### Exercise: density, formation energy and volume per atom for a set of crystals of space group Immm

We begin with a table of 10 crystals of space group Immm, giving the density, formation energy and volume per atom of each as calculated with PBEsol in the program SIESTA 5.4.2.

```
crystal     density (g/cm³)  formation energy (eV/atom)  volume per atom (Å³)
Mg3Zn2O5              4.944                      −2.422                 9.528
YSc2N3                4.974                      −2.242                12.289
Cd2HgF6               7.602                      −2.235                13.092
Ba2CuO3               6.385                      −2.178                16.741
W3SnO8                9.438                      −1.845                11.704
Sc2Se3                4.602                      −1.770                23.588
NaLi5CdBr8            3.918                      −1.607                22.865
Al2InN3               5.872                      −0.871                 9.935
CdPb2TeSe2            7.966                      −0.469                28.221
Cd3Te2Se              7.254                      −0.320                25.616
```

No crystal in the table exceeds the density of W3SnO8, which is 9.438 g/cm³, and none falls below that of NaLi5CdBr8, which is 3.918 g/cm³. In this table there is no clear relation between the density and the formation energy.